### Calculated longitudinal speed of sound, density and transverse speed of sound of crystals of space group P4/mmm that contain lanthanum

For 8 crystals of space group P4/mmm that contain lanthanum, the longitudinal speed of sound, density and transverse speed of sound were calculated with r2SCAN using VASP, and the results are given below.

```
crystal	longitudinal speed of sound (km/s)	density (g/cm³)	transverse speed of sound (km/s)
La2PN	5.45	5.679	3.2
NaLaAsI	4.02	4.805	2.3
KLaZr2O6	7.33	5.369	4.1
LaIn2Sn	3.54	7.417	1.9
LaPt2Sn	3.36	12.534	1.3
AcLa	2.33	7.320	1.3
LaPd2Sn	3.56	9.109	1.4
LaAu3	2.75	13.416	1.0
```

- At 13.416 g/cm³, the density of LaAu3 is the highest in the table. The lowest is that of NaLaAsI, at 4.805 g/cm³.
- Across the table, the density tends to be lower in crystals whose transverse speed of sound is higher.
- LaPd2Sn departs from this pattern relative to AcLa. Its transverse speed of sound is higher, 1.4 km/s against 1.3 km/s, while its density is higher, 9.109 g/cm³ against 7.320 g/cm³.